Collected here are the net spin moment per atom and density of states near the Fermi level of 8 crystals of four elements, as obtained from LDA calculations in the unnamed plane-wave code. Calculations of this kind do not show whether all of these crystals can be made, and some of them exist only on paper.

| crystal | structure | net moment per atom (μB) | DOS within 0.2 eV of the Fermi level (states/eV per atom) |
|---|---|---|---|
| Co2Pd2SiGe | P-6m2 | 0.095 | 0.70 |
| CaEuTi2O6 | I-42m | 0.680 | 0.52 |
| BaLaFe2O6 | Fm-3m | 0.621 | 0.34 |
| MnTlCuN2 | P-4m2 | 0.365 | 0.63 |
| Sr2ZrRuO6 | P4/mmm | 0.000 | 0.43 |
| Sr2HfRuO6 | P4/mmm | 0.000 | 0.43 |
| YFe2CoH6 | Amm2 | 0.213 | 0.64 |
| MnCoNi3Pd3 | P-4m2 | 0.035 | 1.49 |

At one end of the range lies MnCoNi3Pd3, with a density of states near the Fermi level of 1.49 states/eV per atom. At the other lies BaLaFe2O6, with 0.34 states/eV per atom. Comparing net spin moment per atom with density of states near the Fermi level across the table reveals no clear pattern. The 3 crystals that contain cobalt have a mean density of states near the Fermi level of 0.94 states/eV per atom, the others one of 0.47 states/eV per atom.